Calculated data: density and volume per atom of 10 crystals that contain lead. Method: SOGGA. Program: VASP 6.6.1. Mean atomic mass comes from the formula alone, not from the calculations.

```
crystal	structure	mean atomic mass (u)	density (g/cm³)	volume per atom (Å³)
IrPb	NiAs type	200	16.20	20.470
ZrPb2	Cmcm	169	11.52	24.297
PtPb2	fluorite	203	13.62	24.766
Cu2HgPbTe4	I-42m	131	7.26	29.877
LiCuHgPbTe4	I-4	124	6.60	31.072
Pb3Te2Se	P-3m1	159	8.49	31.158
Li2HgPbTe4	I-42m	117	6.03	32.111
BeHg2PbTe4	R3m	141	7.07	33.088
ZnHg2PbTe4	R3m	148	7.06	34.815
MgHg2PbTe4	R3m	143	6.50	36.483
```

A larger volume per atom mostly goes with a lower density in this table. An example that breaks the trend is BeHg2PbTe4, whose volume per atom of 33.088 Å³ is larger than the 31.072 Å³ of LiCuHgPbTe4, but whose density of 7.07 g/cm³ is higher than the 6.60 g/cm³ of LiCuHgPbTe4. BeHg2PbTe4: more volume per atom than LiCuHgPbTe4, yet denser. Cause: mean atomic mass 141 u against 124 u. Mean volume per atom: 32.658 Å³ for the 7 crystals that contain tellurium, 23.178 Å³ for the rest.